Listed are 13 nickel-doped crystals with their density of states near the Fermi level, substitution energy and distance to the site's neighbours, as calculated by PBEsol in the unnamed code.

| crystal | crystal structure | defect | DOS within 0.4 eV of the Fermi level (states/eV per atom) | substitution energy (eV) | mean distance to neighbours (Å) |
|---|---|---|---|---|---|
| Rh | fcc | Ni-doped, cell of 27 atoms | 1.416 | 0.282 | 2.66 |
| Ti | hcp | Ni-doped, cell of 36 atoms | 1.300 | −0.099 | 2.81 |
| TaCo3 | Cu3Au type | Ni-doped, cell of 32 atoms | 1.054 | −0.128 | 2.54 |
| Ti10Si3Ge3 | P-62m | Ni-doped, cell of 32 atoms | 0.791 | 1.823 | 2.69 |
| Ir3Mo | P6_3/mmc | Ni-doped, cell of 24 atoms | 0.661 | 0.520 | 2.70 |
| V5S4 | I4/m | Ni-doped, cell of 27 atoms | 0.591 | 1.302 | 2.45 |
| IrRuSi2 | P4/mmm | Ni-doped, cell of 32 atoms | 0.573 | −0.397 | 2.69 |
| AlPt3 | I4/mcm | Ni-doped, cell of 32 atoms | 0.571 | 0.375 | 2.70 |
| MgRh6As4 | P-6m2 | Ni-doped, cell of 33 atoms | 0.471 | 0.400 | 2.40 |
| Cu3Ge | P6_3/mmc | Ni-doped, cell of 24 atoms | 0.316 | −0.343 | 2.57 |
| CuPtAsS2 | Cmc2_1 | Ni-doped, cell of 30 atoms | 0.294 | 0.575 | 2.35 |
| Pt2Si3 | P6_3/mmc | Ni-doped, cell of 40 atoms | 0.291 | 0.332 | 2.41 |
| W2MoSi6 | C2/m | Ni-doped, cell of 45 atoms | 0.276 | 1.561 | 2.57 |

No clear relation between the substitution energy and the density of states near the Fermi level is found in this table. The highest substitution energy in the table is found for Ni-doped Ti10Si3Ge3 (1.823 eV), the lowest for Ni-doped IrRuSi2 (−0.397 eV).

Only neutral defects are considered. Atoms are taken to be exchanged with the pure elements.